Below are maximum shift of a host atom, outward shift of the neighbours and defect formation energy for 17 point defects in crystals that contain gallium. All values come from PET-OMat-S+D3(BJ) calculations run in UPET 0.3.1.

| crystal | crystal structure | defect | max. shift of a host atom (Å) | mean outward shift of neighbours (Å) | defect formation energy (eV) |
|---|---|---|---|---|---|
| Ga4Se3S | R3m | Ga-on-Se antisite (site 2 of 3), cell of 32 atoms | 0.197 | 0.2 | 2.959 |
| Sc2Zn2GaInO8 | Cm | Sc vacancy (site 1 of 2), cell of 27 atoms | 0.361 | 0.1 | 12.014 |
| Sc3GaO6 | R-3 | Ga vacancy, cell of 39 atoms | 0.133 | 0.1 | 9.703 |
| Sr3GaN3 | P6_3/m | Sr vacancy, cell of 27 atoms | 0.422 | 0.1 | 5.175 |
| Al2Ga2Sb3P | Amm2 | Ga-on-Al antisite (next to 2 P and 2 Sb), cell of 32 atoms | 0.021 | 0.0 | 0.159 |
| AlGaInP3 | C2 | Ga-on-Al antisite (site 1 of 2), cell of 36 atoms | 0.008 | 0.0 | 0.376 |
| Ga5InP6 | P3m1 | P-on-Ga antisite (site 4 of 5), cell of 36 atoms | 0.171 | 0.0 | 2.514 |
| Ga3AsP2 | Cm | P vacancy (site 3 of 4), cell of 23 atoms | 0.453 | −0.2 | 3.295 |
| Al4Ga2As3P3 | Pm | Al vacancy (site 1 of 4), cell of 23 atoms | 0.371 | −0.2 | 4.281 |
| Ga2AsP | P-4m2 | P vacancy, cell of 31 atoms | 0.676 | −0.2 | 3.130 |
| Al3Ga3AsP5 | P3m1 | P vacancy (site 3 of 5), cell of 35 atoms | 0.256 | −0.2 | 3.754 |
| AlGa4As5 | R3m | Ga vacancy (site 1 of 4), cell of 39 atoms | 0.397 | −0.2 | 3.024 |
| GaTlGe2Te2 | R3m | Te vacancy (next to 3 Tl), cell of 23 atoms | 1.127 | −0.3 | 0.746 |
| GaAlAs2 | P3m1 | As vacancy (site 2 of 6), cell of 35 atoms | 0.431 | −0.3 | 3.645 |
| GaSe | R3m | Ga vacancy (site 2 of 2), −1% biaxial strain in the (0001) plane, cell of 27 atoms | 1.211 | −0.4 | 2.037 |
| Ga2TeSe | P-6m2 | Te vacancy, cell of 31 atoms | 0.425 | −0.4 | 2.116 |
| GaIn5Te2Se4 | P3m1 | Ga-on-Te antisite (site 2 of 2), cell of 36 atoms | 0.715 | −0.4 | 1.626 |

Maximum shift of a host atom and outward shift of the neighbours mostly change in opposite directions, with larger maximum shifts of a host atom going along with smaller outward shifts of the neighbours. The Ga-on-Se antisite in Ga4Se3S and the Ga-on-Al antisite in AlGaInP3 go against this. The Ga-on-Se antisite in Ga4Se3S has the larger maximum shift of a host atom (0.197 Å against 0.008 Å), yet its outward shift of the neighbours, 0.2 Å, is larger than that of the Ga-on-Al antisite in AlGaInP3, 0.0 Å. A further case is the Sr vacancy in Sr3GaN3 against the P vacancy in Al3Ga3AsP5. Although the Sr vacancy in Sr3GaN3 has the larger maximum shift of a host atom (0.422 Å versus 0.256 Å), its outward shift of the neighbours is larger, at 0.1 Å compared with −0.2 Å for the P vacancy in Al3Ga3AsP5. The Ga vacancy in GaSe has the largest maximum shift of a host atom in the table (1.211 Å), and the Ga-on-Al antisite in AlGaInP3 has the smallest maximum shift of a host atom (0.008 Å).

The energies refer to neutral defects and to atoms taken from or returned to the pure elements.